Films with (11-20) faces: surface energy, band gap, mean nearest-neighbour distance and density of states near the Fermi level

The following table contains calculated values of surface energy, band gap, mean nearest-neighbour distance and density of states near the Fermi level for 9 films with (11-20) faces. The calculations were carried out in VASP with PBE.

```
crystal,crystal structure,film,surface energy (J/m²),band gap (eV),mean nearest-neighbour distance (Å),DOS within 0.2 eV of the Fermi level (states/eV per atom)
Nb2C(11-20),CdI2 type,7.8 Å,2.95,0.0,2.122,0.64
NiRu(11-20),R-3m,5.2 Å,2.53,0.0,2.476,2.16
BaNa9(11-20),P-6m2,3.9 Å,0.20,0.0,3.485,0.63
Hg(11-20),P6/mmm,11.2 Å,0.10,0.0,3.286,0.18
MgPb(11-20),R-3m,5.3 Å,0.42,0.0,3.106,0.51
Zr(11-20),hcp,8.1 Å,1.65,0.0,3.045,1.10
InNiCu(11-20),P3m1,6.3 Å,1.05,0.0,2.585,0.64
CoAgAs2(11-20),P-3m1,7.6 Å,0.76,0.0,2.404,0.77
Co2Rh(11-20),CdI2 type,3.9 Å,2.24,0.0,2.385,1.54
```

When the crystals are compared in pairs, the one with the larger mean nearest-neighbour distance usually has the lower surface energy. An exception to this tendency is formed by Zr(11-20) and CoAgAs2(11-20). The mean nearest-neighbour distance of Zr(11-20) is larger (3.045 Å against 2.404 Å), yet its surface energy (1.65 J/m²) is higher than that of CoAgAs2(11-20) (0.76 J/m²). Clearly different values of surface energy are obtained for CoAgAs2(11-20) (0.76 J/m²) and Co2Rh(11-20) (2.24 J/m²), even though their mean nearest-neighbour distance is nearly the same (2.404 Å and 2.385 Å).